Results for crystals of space group P6_3/mmc: Debye temperature, mean nearest-neighbour distance and density

Below are calculated values for 11 crystals of space group P6_3/mmc. The table gives the Debye temperature, mean nearest-neighbour distance and density, computed with LDA in CP2K.

```
crystal  elastic Debye temperature (K)  mean nearest-neighbour distance (Å)  density (g/cm³)
TlBiS2                           198.4                               2.8852              7.8
InTlS2                           232.5                               2.7444              7.0
Ge                               367.1                               2.4159              5.5
ScN                              625.3                               2.1149              3.8
KHgSb                            170.0                               3.0606              6.2
Ag                               245.4                               2.8473             11.0
CsHgSb                           144.5                               3.1741              6.7
Si                               637.4                               2.3289              2.4
AlInS3                           363.7                               2.3972              4.0
Ni2Sn                            297.0                               2.4697             10.0
Sn                               222.3                               2.7725              6.0
```

Crystals with a higher Debye temperature mostly have a smaller mean nearest-neighbour distance. Ge and AlInS3 go against this. Ge has a higher Debye temperature (367.1 K against 363.7 K), yet its mean nearest-neighbour distance is larger (2.4159 Å against 2.3972 Å). The highest Debye temperature belongs to Si, at 637.4 K. The lowest belongs to CsHgSb, at 144.5 K.